Calculated density and volume per atom for crystals of two elements

For 8 crystals of two elements, the density and volume per atom were calculated with RPBE+D4 using GPAW. The values are given below. No calculation is needed for the mean atomic mass, which is fixed by the formula of each crystal.

| crystal | structure | density (g/cm³) | mean atomic mass (u) | volume per atom (Å³) |
|---|---|---|---|---|
| PbTe | CsCl type | 8.57 | 167 | 32.4 |
| SbAs | R3m | 6.81 | 98 | 24.0 |
| MoTe2 | P6_3/mmc | 8.35 | 117 | 23.3 |
| TaS2 | P6_3/mmc | 7.47 | 82 | 18.2 |
| ZrS | rock salt | 5.93 | 62 | 17.3 |
| Cu2O | Pn-3m | 6.04 | 48 | 13.1 |
| NiSi2 | fluorite | 4.94 | 38 | 12.9 |
| NbB2 | P6/mmm | 7.14 | 38 | 8.9 |

The smallest volume per atom is obtained for NbB2 (8.9 Å³) and the largest volume per atom for PbTe (32.4 Å³). Where a crystal has a larger volume per atom than another, its mean atomic mass is in most cases higher as well. An exception is found for SbAs and MoTe2: SbAs has the larger volume per atom of the two (24.0 Å³ against 23.3 Å³), yet its mean atomic mass is lower (98 u against 117 u).